### Calculated minimum direct gap, elastic constant C12, elastic constant C44 and Debye temperature for crystals that contain fluorine

The table lists minimum direct gap, elastic constant C12, elastic constant C44 and Debye temperature for 7 crystals that contain fluorine, calculated at the WC level with SIESTA 5.4.2.

| crystal | structure | minimum direct gap (eV) | C12 (GPa) | C44 (GPa) | elastic Debye temperature (K) |
|---|---|---|---|---|---|
| AlF3 | ReO3 type | 8.290 | 59.73 | 115 | 762 |
| Li2HfF6 | P-31m | 7.681 | 29.93 | 50 | 414 |
| Li2ZrF6 | P-31m | 6.820 | 28.84 | 51 | 482 |
| CaPbF4 | R-3m | 4.863 | 66.85 | 33 | 292 |
| BaPbF6 | R-3m | 2.419 | 39.49 | 16 | 249 |
| CaCdPF | P4/nmm | 1.334 | 29.87 | 26 | 323 |
| LuTeF | R-3m | 0.698 | 46.01 | 11 | 203 |

- Crystals with a higher Debye temperature mostly have a higher elastic constant C44 as well, though not without exception.
- CaCdPF and CaPbF4 go against this tendency: CaCdPF has the higher Debye temperature (323 K against 292 K), yet its elastic constant C44 is lower (26 GPa against 33 GPa).
- Among these crystals, the highest elastic constant C44 belongs to AlF3 and the lowest elastic constant C44 to LuTeF.